Calculations with PBEsol in Quantum ESPRESSO have given us the band gap, electron affinity and ionisation energy of 9 films with (11-20) faces, which are set out in the table below.

```
crystal             crystal structure             film  band gap (eV)  electron affinity (eV)  ionisation energy (eV)
SrCd2Sb2(11-20)                 P-3m1            4.7 Å           1.30                   3.163                    4.46
CaCd2P2(11-20)                  P-3m1            6.4 Å           0.44                   4.047                    4.49
SiGe2Sn(11-20)                    R3m  8.2 Å, H-capped           1.00                   3.514                    4.51
In5SbAs4(11-20)                   R3m            8.7 Å           0.78                   4.053                    4.83
NaAlO2(11-20)                    R-3m            7.2 Å           2.86                   2.034                    4.89
Al2Ga2InSb5(11-20)                R3m            4.4 Å           1.15                   3.803                    4.95
Al2Ga2SbAs3(11-20)                R3m            8.2 Å           0.83                   4.178                    5.01
Zn2TeSe(11-20)                    R3m            4.1 Å           2.40                   3.168                    5.57
Al3In2As3P2(11-20)                R3m            4.1 Å           1.83                   3.744                    5.58
```

Among these crystals, Al2Ga2SbAs3(11-20) has the largest electron affinity, at 4.178 eV, while NaAlO2(11-20) has the smallest, at 2.034 eV. The table suggests that a larger electron affinity goes, more often than not, with a smaller band gap.

This tendency does not hold everywhere. Al2Ga2SbAs3(11-20) has a larger electron affinity than CaCd2P2(11-20) (4.178 eV against 4.047 eV), yet its band gap of 0.83 eV is larger than the 0.44 eV of CaCd2P2(11-20). For the rest of the table the mean electron affinity is 3.288 eV, whereas for the 3 crystals that contain arsenic it is 3.992 eV.